The table below lists the change in volume per atom and distance to the site's neighbours of 16 point defects in crystals that contain oxygen, all calculated with MACE-MPA-0 in MACE.

| crystal | crystal structure | defect | change in volume (%) | mean distance to neighbours (Å) |
|---|---|---|---|---|
| TiO2 | Pnma | V-doped, cell of 24 atoms | -0.4 | 1.89 |
| MoO2 | P4_2/mnm | Ta-doped, cell of 24 atoms | 0.3 | 2.02 |
| HfSnO4 | Pmn2_1 | 12.5% N | 0.8 | 2.11 |
| RhO2 | rutile | 25% F | 4.4 | 2.14 |
| CaTa4O11 | P6_322 | S-doped, cell of 32 atoms | 1.8 | 2.44 |
| MgPbO3 | R3c | Cu-doped, cell of 40 atoms | -0.2 | 2.08 |
| Ni3TeO6 | R3 | S-doped, cell of 40 atoms | -3.1 | 1.74 |
| Zr3HfO8 | I-42m | Ti-doped, cell of 24 atoms | -0.8 | 1.89 |
| La2Zr2O7 | Fd-3m | Hf-doped, cell of 44 atoms | -0.3 | 2.10 |
| Mg2Sc6O | Fm-3m | Li-doped, cell of 36 atoms | -0.4 | 3.22 |
| Ba2SrTi3O9 | Amm2 | 11.1% N | 0.7 | 2.02 |
| TaInO4 | P2/c | 6.25% H | 0.6 | 2.14 |
| LaBiTeO2 | I4mm | Pb-doped, cell of 25 atoms | 1.9 | 2.61 |
| La2ScAlO6 | R-3 | Cd-doped, cell of 40 atoms | 2.3 | 2.24 |
| KLiTa2O6 | R3 | W-doped, cell of 40 atoms | -0.6 | 2.01 |
| TiTa2O6 | C2/m | 4.17% N | 0.0 | 1.99 |

Li-doped Mg2Sc6O comes out with the largest distance to the site's neighbours, at 3.22 Å, while S-doped Ni3TeO6 has the smallest distance to the site's neighbours, at 1.74 Å. There is a rough trend that the change in volume per atom is larger where the distance to the site's neighbours is larger.

Li-doped Mg2Sc6O and Ba2SrTi3O9 with 11.1% N do not follow this. The distance to the site's neighbours of Li-doped Mg2Sc6O is larger (3.22 Å versus 2.02 Å), but its change in volume per atom of -0.4 % is smaller than the 0.7 % of Ba2SrTi3O9 with 11.1% N. The distance to the site's neighbours hardly differs between RhO2 with 25% F (2.14 Å) and Hf-doped La2Zr2O7 (2.10 Å). The change in volume per atom does, though: 4.4 % for RhO2 with 25% F, -0.3 % for Hf-doped La2Zr2O7.